# Lattice parameter c, mean nearest-neighbour distance, formation energy and density for a set of crystals of space group Pmmm

Each row gives the calculated lattice parameter c, mean nearest-neighbour distance, formation energy and density of one of 12 crystals of space group Pmmm (PBE+D3(BJ), CP2K).

| crystal | c (Å) | mean nearest-neighbour distance (Å) | formation energy (eV/atom) | density (g/cm³) |
|---|---|---|---|---|
| ZnAlCuP2 | 6.66 | 2.4415 | 0.1469 | 4.156 |
| Li7InO4 | 7.06 | 1.8911 | -1.5017 | 2.866 |
| ZnAlCuAs2 | 7.09 | 2.5519 | 0.2096 | 5.325 |
| LiAlPbAs2 | 7.21 | 2.6334 | 0.0198 | 5.150 |
| AlAuPbAs2 | 7.33 | 2.6903 | 0.2856 | 7.027 |
| Al3GaAu2 | 7.87 | 2.6585 | -0.0688 | 8.099 |
| Se3O4 | 7.95 | 1.9345 | -0.1157 | 3.926 |
| Al3GaCu2 | 8.14 | 2.4874 | 0.0344 | 4.856 |
| Li2Al3Ga | 8.43 | 2.5310 | 0.1200 | 2.716 |
| ZnAlCuSb2 | 8.53 | 2.6623 | 0.2572 | 6.272 |
| Te3O4 | 8.78 | 2.1271 | -0.4027 | 4.671 |
| ZnAlCuBi2 | 9.46 | 2.7244 | 0.3298 | 8.275 |

In most pairs of crystals, the one with the larger mean nearest-neighbour distance also has the higher formation energy. Compare Al3GaAu2 and ZnAlCuP2: the mean nearest-neighbour distance is 2.6585 Å against 2.4415 Å, so larger for Al3GaAu2, but the formation energy of Al3GaAu2, -0.0688 eV/atom, is lower than the 0.1469 eV/atom of ZnAlCuP2. The highest formation energy belongs to ZnAlCuBi2 (0.3298 eV/atom), the lowest to Li7InO4 (-1.5017 eV/atom). In the series ZnAlCuP2 0.1469 eV/atom, ZnAlCuAs2 0.2096 eV/atom, ZnAlCuSb2 0.2572 eV/atom, ZnAlCuBi2 0.3298 eV/atom, one element moves down its group and the formation energy rises at each step.